Crystals of space group R32 that contain nitrogen: bulk modulus and elastic constant C33

Here are bulk modulus and elastic constant C33 for 9 crystals of space group R32 that contain nitrogen. None of these are measured. They were calculated with PET-MAD-S 1.6 in UPET.

| crystal | bulk modulus (GPa) | C33 (GPa) |
|---|---|---|
| TaV2N3 | 298 | 798.26 |
| TaNb2N3 | 260 | 656.32 |
| TaMo2N3 | 236 | 461.46 |
| TaW2N3 | 312 | 589.67 |
| VW2N3 | 329 | 655.01 |
| HfNb5N6 | 233 | 560.17 |
| TiNb5N6 | 237 | 588.74 |
| Ca3BBr3N2 | 21 | 31.98 |
| Ta2VN3 | 338 | 764.96 |

TaV2N3 has the highest elastic constant C33, at 798.26 GPa. Ca3BBr3N2 has the lowest, at 31.98 GPa. Elastic constant C33 and bulk modulus tend to go together. Where the elastic constant C33 is higher, the bulk modulus is usually higher too. TaV2N3 and VW2N3 are one exception. The elastic constant C33 of TaV2N3 is higher (798.26 GPa against 655.01 GPa). But its bulk modulus is lower (298 GPa against 329 GPa).